Minimum direct gap and mean nearest-neighbour distance of crystals of space group R-3m

This table gathers calculated values of the minimum direct gap and mean nearest-neighbour distance for 8 crystals of space group R-3m. All of them come from RPBE calculations run in SIESTA 5.4.2.

```
crystal    minimum direct gap (eV)  mean nearest-neighbour distance (Å)
KBiO2                          1.7                                 2.59
KSbO2                          1.4                                 2.54
KAsO2                          1.6                                 2.40
Si4Ge                          1.1                                 2.40
Hf2Sn3O10                      1.3                                 2.22
Mg3ZnO4                        3.1                                 2.16
LiCoO2                         0.9                                 2.00
AlCuO2                         2.6                                 1.92
```

The largest mean nearest-neighbour distance in this set belongs to KBiO2 (2.59 Å), and the smallest mean nearest-neighbour distance belongs to AlCuO2 (1.92 Å). Sorting the table by minimum direct gap does not bring the mean nearest-neighbour distance into any recognisable order.